Computed volume per atom, band gap, density of states near the Fermi level and Fermi velocity across crystals that contain magnesium

Using VASP with optB86b-vdW, we calculated the volume per atom, band gap, density of states near the Fermi level and Fermi velocity of 10 crystals that contain magnesium. The results are tabulated here.

| crystal | volume per atom (Å³) | band gap (eV) | DOS within 0.2 eV of the Fermi level (states/eV per atom) | mean Fermi velocity (×10⁵ m/s) |
|---|---|---|---|---|
| MgAg (CsCl type) | 18.0 | 0.0 | 0.282 | 12.71 |
| MgSn (rock salt) | 26.3 | 0.0 | 0.618 | 9.67 |
| LiMgHgPd (F-43m) | 16.9 | 0.0 | 0.352 | 9.46 |
| LiMgAuPd (F-43m) | 15.9 | 0.0 | 0.326 | 8.45 |
| MgPd (CsCl type) | 15.7 | 0.0 | 0.450 | 7.97 |
| MgCuBi (half-Heusler) | 21.6 | 0.0 | 0.191 | 7.96 |
| MgNiBi (half-Heusler) | 20.1 | 0.0 | 0.488 | 6.62 |
| YMg (CsCl type) | 26.8 | 0.0 | 1.243 | 2.92 |
| MgMnBi (half-Heusler) | 23.2 | 0.0 | 0.889 | 2.42 |
| MgCo (WC type) | 14.1 | 0.0 | 1.338 | 2.38 |

We see no systematic dependence of density of states near the Fermi level on volume per atom here. Among all entries, YMg has the largest volume per atom at 26.8 Å³, while MgCo has the smallest at 14.1 Å³. Crystals that contain palladium (3 in total) have a mean volume per atom of 16.2 Å³, against 21.4 Å³ for the others.